## Table of density of states near the Fermi level and volume per atom for crystals of space group P-3m1

The table lists the density of states near the Fermi level and volume per atom of 10 crystals of space group P-3m1, calculated with r2SCAN in GPAW 26.7.0. The mean atomic mass requires no calculation beyond the formula itself.

```
crystal   DOS within 0.2 eV of the Fermi level (states/eV per atom)  mean atomic mass (u)  volume per atom (Å³)
MgZn2Te3                                                       0.34                 89.64                24.485
SrZn2Sb2                                                       0.02                 92.38                27.137
Y2AsTe2S                                                       0.80                 90.00                25.500
Ga3Cu2                                                         0.36                 67.25                15.050
Ga2PbH2                                                        0.15                 69.73                15.726
In3AsP2                                                        0.45                 80.22                21.391
SrCu2Sb2                                                       0.46                 91.65                24.718
InAg3                                                          0.29                109.61                18.852
MgSc2C2                                                        0.04                 27.65                13.403
CaAl2Si2                                                       0.09                 30.04                21.137
```

As a tendency, the mean atomic mass grows with the volume per atom across these crystals. The tendency does not hold for MgZn2Te3 and InAg3. With 24.485 Å³ against 18.852 Å³, MgZn2Te3 leads in volume per atom, while its mean atomic mass of 89.64 u is lower than the 109.61 u of InAg3. The largest volume per atom in the table belongs to SrZn2Sb2 (27.137 Å³), the smallest to MgSc2C2 (13.403 Å³).